For 9 point defects in crystals that contain manganese, the maximum gap near the Fermi level and maximum atomic spin moment were computed with PBE, using VASP. The results are given in the table.

| crystal | crystal structure | defect | max. gap near the Fermi level (eV) | max. spin moment of an atom (μB) |
|---|---|---|---|---|
| MnBr2 | – | 14.3% Li, sheet | 1.482 | 4.329 |
| MnCr2O4 | spinel | Mn vacancy, cell of 27 atoms | 0.720 | 4.260 |
| MnZnS2 | Cm | Zn-on-Mn antisite, cell of 32 atoms | 1.204 | 4.139 |
| CsMnI3 | P6_3/mmc | K-doped, cell of 30 atoms | 1.820 | 4.323 |
| MgMnS2 | Cm | S vacancy (next to 3 Mg and 2 Mn), cell of 31 atoms | 0.398 | 4.174 |
| Na4Li2MnCl8 | I4/mmm | middle pair of Br dopants, cell of 30 atoms | 2.469 | 4.459 |
| Ba2MnO3 | C2/c | O interstitial, cell of 25 atoms | 0.345 | 4.151 |
| Li2MnCl4 | I4/mmm | Li-on-Mn antisite, cell of 28 atoms | 1.692 | 4.376 |
| MnGa2S4 | I-4 | 25% Zn | 0.634 | 3.958 |

The maximum atomic spin moment is largest for Na4Li2MnCl8 (middle pair of Br dopants) (4.459 μB) and smallest for MnGa2S4 with 25% Zn (3.958 μB). The maximum atomic spin moment and the maximum gap near the Fermi level tend to go together in this table: a larger maximum atomic spin moment usually comes with a larger maximum gap near the Fermi level. The S vacancy in MgMnS2 and the Zn-on-Mn antisite in MnZnS2 go against this trend. The S vacancy in MgMnS2 has the larger maximum atomic spin moment of the two (4.174 μB against 4.139 μB), yet its maximum gap near the Fermi level (0.398 eV) is smaller than that of the Zn-on-Mn antisite in MnZnS2 (1.204 eV). The same kind of deviation appears when the O interstitial in Ba2MnO3 is compared with MnGa2S4 with 25% Zn. The maximum atomic spin moment is larger for the O interstitial in Ba2MnO3 than for MnGa2S4 with 25% Zn, at 4.151 μB and 3.958 μB respectively, whereas the maximum gap near the Fermi level is smaller for the O interstitial in Ba2MnO3 than for MnGa2S4 with 25% Zn, at 0.345 eV against 0.634 eV.